**Density and band gap for a set of crystals that contain indium**

For 7 crystals that contain indium, the density and band gap were calculated with PBEsol using VASP 6.6.1. The results are collected in the following table. The mean atomic mass is not a product of the calculations. It is fixed by the chemical formula.

| crystal | structure | mean atomic mass (u) | density (g/cm³) | band gap (eV) |
|---|---|---|---|---|
| AgInTe2 | I-42d | 119.5 | 6 | 0.08 |
| InSe | P2/m | 96.9 | 6 | 0.46 |
| In2Se3 | P-3m1 | 93.3 | 6 | 0.00 |
| InSbSe4 | C2 | 92.1 | 6 | 0.00 |
| Ga15InAs16 | I-43m | 73.7 | 5 | 0.34 |
| InP | Imm2 | 72.9 | 5 | 0.49 |
| K4InP2 | R-3m | 47.6 | 2 | 0.00 |

The band gap and the density do not appear to be related in any clear way here.